Below are the change in volume per atom and substitution energy for 15 bismuth-doped crystals. All values come from r2SCAN+D3(BJ) calculations that I ran in the unnamed code.

```
crystal     crystal structure                      defect  change in volume (%)  substitution energy (eV)
SbTe                    P-3m1  Bi-doped, cell of 48 atoms                   0.4                      −0.3
Te6Br2O11                Cmcm  Bi-doped, cell of 38 atoms                   0.9                       0.3
HfPtTe2Se2               P3m1  Bi-doped, cell of 24 atoms                  −1.4                       0.6
In3Te4                   R-3m  Bi-doped, cell of 28 atoms                   1.2                       0.7
SiTe2               CdI2 type  Bi-doped, cell of 54 atoms                  −0.2                       0.7
NbSe2                P6_3/mmc  Bi-doped, cell of 54 atoms                   0.0                       1.9
Mg2InSbN4              Pmn2_1  Bi-doped, cell of 32 atoms                   1.2                       2.0
TaSe2                   P-6m2  Bi-doped, cell of 36 atoms                   0.8                       2.4
GaS                  P6_3/mmc  Bi-doped, cell of 32 atoms                   3.8                       3.1
In2S3                    R-3c  Bi-doped, cell of 30 atoms                   3.6                       3.1
HfSe2               CdI2 type  Bi-doped, cell of 27 atoms                   0.9                       3.2
GeO2                   P3_121  Bi-doped, cell of 27 atoms                   5.2                       3.7
NbWSe4                  P-6m2  Bi-doped, cell of 24 atoms                   5.6                       4.0
CaTiO3                   Pnma  Bi-doped, cell of 40 atoms                   3.9                       8.7
SrZrO3                   Pnma  Bi-doped, cell of 40 atoms                   1.4                       8.7
```

Averaged over the 5 crystals that contain tellurium, the substitution energy is 0.4 eV, against 4.1 eV for the rest. The data show a positive link between change in volume per atom and substitution energy, although some crystals may not follow it. An example against the trend: Bi-doped Te6Br2O11 has a larger change in volume per atom than Bi-doped NbSe2, 0.9 % compared with 0.0 %, and still a lower substitution energy, 0.3 eV compared with 1.9 eV. Bi-doped In3Te4 and Bi-doped TaSe2 are a second exception: Bi-doped In3Te4 has the larger change in volume per atom (1.2 % against 0.8 %), yet its substitution energy of 0.7 eV is lower than the 2.4 eV of Bi-doped TaSe2.

For the defects, which are neutral, the energies assume exchange of atoms with the pure elements.